**Crystals of space group P3m1 that contain oxygen compared by density, mean nearest-neighbour distance, effective hole mass and effective electron mass**

This entry covers 11 crystals of space group P3m1 that contain oxygen. Their density, mean nearest-neighbour distance, effective hole mass and effective electron mass were calculated with PBE, using VASP 6.6.1.

\begin{tabular}{lrrrr}
\hline
crystal & density (g/cm³) & mean nearest-neighbour distance (Å) & hole mass (mₑ) & electron mass (mₑ) \\
\hline
MgZnCd2O4 & 5.385 & 2.0483 & 0.3 & 0.111 \\
CaZn3Cd2O6 & 5.205 & 2.0531 & 0.5 & 0.156 \\
Zn5GeO6 & 5.255 & 2.0138 & 3.0 & 0.201 \\
Mg4GeSnO8 & 4.143 & 1.9256 & 5.0 & 0.358 \\
LuBiO3 & 10.050 & 2.2959 & 0.5 & 0.391 \\
YAlO3 & 4.310 & 1.9591 & 1.4 & 0.393 \\
MgZn2SnO4 & 5.058 & 2.0372 & 1.0 & 0.522 \\
ZrHfSnO6 & 8.010 & 2.2006 & 1.0 & 0.680 \\
SnC3O8 & 2.191 & 1.3690 & 1.6 & 0.951 \\
BaSr2Ti3O9 & 5.224 & 2.0566 & 1.3 & 1.016 \\
LaSc2AlO6 & 4.854 & 2.1513 & 1.4 & 1.971 \\
\hline
\end{tabular}

LuBiO3 has the largest mean nearest-neighbour distance in the table, at 2.2959 Å. SnC3O8 has the smallest, at 1.3690 Å. Crystals with a larger mean nearest-neighbour distance mostly have a higher density as well. The tendency has exceptions. LaSc2AlO6 has a larger mean nearest-neighbour distance than Zn5GeO6, at 2.1513 Å against 2.0138 Å. Yet its density is lower, at 4.854 g/cm³ against 5.255 g/cm³. One more exception comes from BaSr2Ti3O9 and MgZnCd2O4. Although the mean nearest-neighbour distance of BaSr2Ti3O9 is larger at 2.0566 Å, compared with 2.0483 Å for MgZnCd2O4, the density of BaSr2Ti3O9 is lower at 5.224 g/cm³, compared with 5.385 g/cm³ for MgZnCd2O4.

PBE usually gives volumes slightly larger than measured. Densities therefore come out slightly too low.